Calculated values of density, formation energy and volume per atom: crystals of space group P3m1

This entry collects density, formation energy and volume per atom for 15 crystals of space group P3m1. The values come from PBEsol calculations carried out in VASP.

```
crystal	density (g/cm³)	formation energy (eV/atom)	volume per atom (Å³)
Hf3W3Si2C4	12.771	-0.4030	12.91
Zr2Hf2CN3	10.430	-1.6493	11.81
InAgAu4Sn6	10.160	-0.1200	23.46
BaSrPt2AsP	8.491	-1.0109	23.50
Hg6Se5S	7.931	-0.1859	28.45
Al4Ni3Cu3Ag2	7.392	-0.2458	12.92
ZnHg3Te2S2	7.245	-0.2135	28.26
Zn3Hg3Te5S	6.841	-0.2382	29.69
GaIn7N8	6.824	-0.0725	14.99
BaSrHgSb2	6.435	-0.7725	34.53
NaLiTeSe	3.916	-0.7039	25.07
NbSi7C8	3.710	-0.1590	10.79
Al3BSbP3	3.185	-0.0819	19.97
WSiGe2O8	3.051	-1.7247	22.01
TiSi2SnO8	2.259	-2.4987	21.49
```

In terms of volume per atom, BaSrHgSb2 comes top with 34.53 Å³ and NbSi7C8 bottom with 10.79 Å³. No clear trend links the density to the volume per atom among these crystals. Mean atomic mass in u divided by volume per atom in Å³, multiplied by 1.6605, gives the density in g/cm³. Although the volume per atom is nearly equal for Hf3W3Si2C4 and Al4Ni3Cu3Ag2 (12.91 Å³ against 12.92 Å³), their density differs markedly: 12.771 g/cm³ against 7.392 g/cm³.